# Lattice parameter a, density, formation energy and density of states near the Fermi level of crystals of space group P-3m1 that contain gold

We calculated the lattice parameter a, density, formation energy and density of states near the Fermi level of 7 crystals of space group P-3m1 that contain gold with PBE+D3(BJ), using VASP, and list them in the table.

| crystal | a (Å) | density (g/cm³) | formation energy (eV/atom) | DOS within 0.2 eV of the Fermi level (states/eV per atom) |
|---|---|---|---|---|
| AgAu3 | 2.87 | 16.93 | -0.027 | 0.3 |
| Au2Hg2O5 | 3.41 | 11.92 | 0.114 | 0.4 |
| Cu2Au2O5 | 3.26 | 9.90 | 0.083 | 0.8 |
| Cd2Au2O5 | 3.42 | 9.88 | -0.222 | 0.6 |
| Zn2Au2O5 | 3.28 | 9.52 | -0.261 | 0.8 |
| GaAuTeSe | 3.73 | 7.99 | -0.109 | 0.6 |
| GaAuSeS | 3.52 | 7.46 | -0.142 | 0.6 |

Crystals with a larger lattice parameter a tend to have a lower density. Not every pair fits, however. Compared with Cu2Au2O5, Au2Hg2O5 has the larger lattice parameter a, 3.41 Å against 3.26 Å, and still its density of 11.92 g/cm³ is higher than the 9.90 g/cm³ of Cu2Au2O5. At 3.73 Å, the lattice parameter a of GaAuTeSe is the largest in the table. At the other end stands AgAu3, whose lattice parameter a of 2.87 Å is the smallest.